The Fermi velocity and density of states near the Fermi level of crystals that contain hafnium

This table collects calculated Fermi velocity and density of states near the Fermi level for 14 crystals that contain hafnium, obtained with r2SCAN in VASP. The crystal structures were relaxed beforehand, with PBE. Unlike the other columns, the mean atomic mass needs no calculation. The formula gives it. Not all of these crystals may be possible to make. Calculations of this kind do not show it, and some exist only on paper.

<table>
<tr><th>crystal</th><th>structure</th><th>mean Fermi velocity (×10⁵ m/s)</th><th>DOS within 0.2 eV of the Fermi level (states/eV per atom)</th><th>mean atomic mass (u)</th></tr>
<tr><td>Hf2CN</td><td>P4/mmm</td><td>9.53</td><td>0.21</td><td>95.7</td></tr>
<tr><td>HfNbC2</td><td>R-3m</td><td>6.68</td><td>0.31</td><td>73.9</td></tr>
<tr><td>Hf2SiC</td><td>R-3m</td><td>6.21</td><td>0.34</td><td>99.3</td></tr>
<tr><td>HfCrN2</td><td>P4/mmm</td><td>6.05</td><td>0.31</td><td>64.6</td></tr>
<tr><td>HfCrCN</td><td>P4/mmm</td><td>5.96</td><td>0.23</td><td>64.1</td></tr>
<tr><td>HfTaSi2</td><td>Cmmm</td><td>5.60</td><td>0.44</td><td>103.9</td></tr>
<tr><td>ZrHfCN</td><td>P3m1</td><td>5.53</td><td>0.29</td><td>73.9</td></tr>
<tr><td>HfMoCN</td><td>R3m</td><td>5.24</td><td>0.38</td><td>75.1</td></tr>
<tr><td>HfTaN2</td><td>P-6m2</td><td>4.88</td><td>0.33</td><td>96.9</td></tr>
<tr><td>HfNbN2</td><td>P-6m2</td><td>4.59</td><td>0.34</td><td>74.9</td></tr>
<tr><td>HfVCN</td><td>P4/mmm</td><td>4.31</td><td>0.40</td><td>63.9</td></tr>
<tr><td>Hf2Cu</td><td>I4/mmm</td><td>3.95</td><td>0.46</td><td>140.2</td></tr>
<tr><td>HfNbSiC</td><td>R3m</td><td>3.59</td><td>0.67</td><td>77.9</td></tr>
<tr><td>Hf2TiMo</td><td>Heusler</td><td>3.26</td><td>1.81</td><td>125.2</td></tr>
</table>

A rough rule holds in this set. A higher density of states near the Fermi level tends to come with a lower Fermi velocity. Treat it as a tendency only. Here is a case that breaks the rule. Hf2SiC has a density of states near the Fermi level of 0.34 states/eV per atom, ZrHfCN one of 0.29 states/eV per atom. So the density of states near the Fermi level is higher for Hf2SiC. Its Fermi velocity is 6.21 ×10⁵ m/s, though, and that is higher than 5.53 ×10⁵ m/s for ZrHfCN.